## Substitution energy and gap between filled and empty levels of nitrogen-doped crystals that contain germanium

Here you will find calculated values of the substitution energy and gap between filled and empty levels for 16 nitrogen-doped crystals that contain germanium. The calculations were done with PBEsol in VASP.

\begin{tabular}{lrrrr}
\hline
crystal & crystal structure & defect & substitution energy (eV) & gap between filled and empty levels (eV) \\
\hline
Si2Ge2SnC & P3m1 & N-doped, cell of 24 atoms & -0.99 & 0.00 \\
GeSiC2 & P-4m2 & N-doped, cell of 32 atoms & -0.48 & 0.00 \\
Si5GeC6 & P3m1 & N-doped, cell of 48 atoms & -0.43 & 0.00 \\
Si3GeC4 & P3m1 & N-doped, cell of 32 atoms & -0.25 & 0.00 \\
SiGe & Imm2 & N-doped, −1\% biaxial strain in the (001) plane, cell of 32 atoms & 0.15 & 0.00 \\
CdGeP2 & I-42d & N-doped, cell of 32 atoms & 0.79 & 0.54 \\
Si7Ge & R3m & N-doped, cell of 32 atoms & 1.08 & 0.00 \\
Si3Ge5 & P-43m & N-doped, cell of 32 atoms & 1.69 & 0.00 \\
GeO2 & Pbcn & N-doped, cell of 24 atoms & 4.19 & 1.16 \\
GeSn3O8 & Immm & N-doped, cell of 24 atoms & 4.40 & 0.61 \\
Si3GeO8 & C2/m & N-doped, cell of 36 atoms & 4.50 & 0.60 \\
TiSiGeSnO8 & Imm2 & N-doped, cell of 36 atoms & 4.50 & 0.94 \\
ZrHfGe2O8 & I-4 & N-doped, cell of 24 atoms & 4.80 & 0.77 \\
SiGeO4 & P2\_1 & N-doped, cell of 24 atoms & 4.97 & 0.91 \\
Ca2GeO4 & P2\_1/c & N-doped, cell of 28 atoms & 5.29 & 0.45 \\
Zr2HfGeO8 & I-4 & N-doped, cell of 24 atoms & 5.32 & 0.97 \\
\hline
\end{tabular}

There is a tendency, with some exceptions, for the substitution energy to be higher in crystals where the gap between filled and empty levels is larger. Not every pair follows the trend. N-doped GeO2, whose gap between filled and empty levels is larger than that of N-doped Ca2GeO4 (1.16 eV versus 0.45 eV), has a substitution energy of 4.19 eV, which is lower than the 5.29 eV found for N-doped Ca2GeO4.